A table of shear modulus and lattice parameter c for crystals of space group P6_222

Here we have calculated the shear modulus and lattice parameter c for 6 crystals of space group P6_222, using PET-MAD-S 1.6 as the method and UPET as the program, and collected the results in a table.

```
crystal	shear modulus (GPa)	c (Å)
NbPb2	47.78	7.6809
MoPb2	48.14	7.5835
TaGe2	114.67	6.7391
NbGe2	115.73	6.7738
MoSi2	135.70	6.5752
NbSi2	146.47	6.5786
```

The lattice parameter c and the shear modulus generally move in opposite directions here: where the lattice parameter c is larger, the shear modulus is usually lower. Not every pair follows the trend, however. NbGe2 has a larger lattice parameter c than TaGe2, with 6.7738 Å compared with 6.7391 Å, but its shear modulus of 115.73 GPa is higher than the 114.67 GPa of TaGe2.